### Computed densities of states near the Fermi level in crystals that contain selenium

For 9 crystals that contain selenium, the densities of states near the Fermi level were calculated with PBE in SIESTA, and the results are collected in the table. The crystal structures had been relaxed with PBE+D3(BJ) before these calculations. The mean atomic mass in the table is not a result of the calculations but follows directly from the chemical formula.

```
crystal   structure  mean atomic mass (u)  DOS within 0.2 eV of the Fermi level (states/eV per atom)
Ru2TeSe3       P3m1                 94.44                                                      0.779
Ti3SeS5        P3m1                 42.54                                                      0.198
BiSe2      P6_3/mmc                122.31                                                      0.775
VInSe4         P2/m                 80.27                                                      0.560
NbPtSe4        P2/m                100.64                                                      0.608
TiVSe3S          Pm                 61.30                                                      0.500
NbSeS         P-3m1                 67.98                                                      0.898
HgPbSeS       P-6m2                129.71                                                      0.156
VSnSe4        P-3m1                 80.92                                                      0.463
```

The density of states near the Fermi level ranges from 0.156 states/eV per atom for HgPbSeS to 0.898 states/eV per atom for NbSeS. In this table, the mean atomic mass and the density of states near the Fermi level show no clear relation to each other.